## Calculated density of states near the Fermi level and net spin moment per atom of crystals that contain silver

The table lists the calculated density of states near the Fermi level and net spin moment per atom of 14 crystals that contain silver, obtained with PBE in SIESTA 5.4.2. Unlike the other columns, the mean atomic mass follows directly from the formula.

```
crystal      structure  DOS within 0.2 eV of the Fermi level (states/eV per atom)  net moment per atom (μB)  mean atomic mass (u)
TiAg2PbO4        I-4m2                                                        0.2                     0.018                  66.9
AlNi2Ag           P3m1                                                        1.0                     0.124                  63.1
TiAlCoAg          P4mm                                                        0.9                     0.140                  60.4
CoCu4Ag             Pm                                                        0.7                     0.245                  70.2
Ti3Ag5          P4/mmm                                                        0.7                     0.296                  85.4
Co2Ag3PdSn2         Pm                                                        0.8                     0.400                  98.2
NiAg2Ru         P4/mmm                                                        1.3                     0.403                  93.9
CoCu2Ag         P4/mmm                                                        0.8                     0.422                  73.5
MnAl2Ag         P4/mmm                                                        0.5                     0.530                  54.2
Co3Ag3Sn2         Pmm2                                                        1.0                     0.593                  92.2
Ti2Ag         P6_3/mmc                                                        1.3                     0.596                  67.9
Co3Ag2Ru          P3m1                                                        1.0                     0.803                  82.3
FeAgSeO            R3m                                                        0.8                     1.006                  64.7
MnAg         CsCl type                                                        0.6                     2.080                  81.4
```

In the table, the largest net spin moment per atom belongs to MnAg (2.080 μB) and the smallest net spin moment per atom to TiAg2PbO4 (0.018 μB). No clear relation between mean atomic mass and net spin moment per atom appears in these data. A pair with similar mean atomic mass but clearly different net spin moment per atom is Co3Ag2Ru (82.3 u, 0.803 μB) and MnAg (81.4 u, 2.080 μB).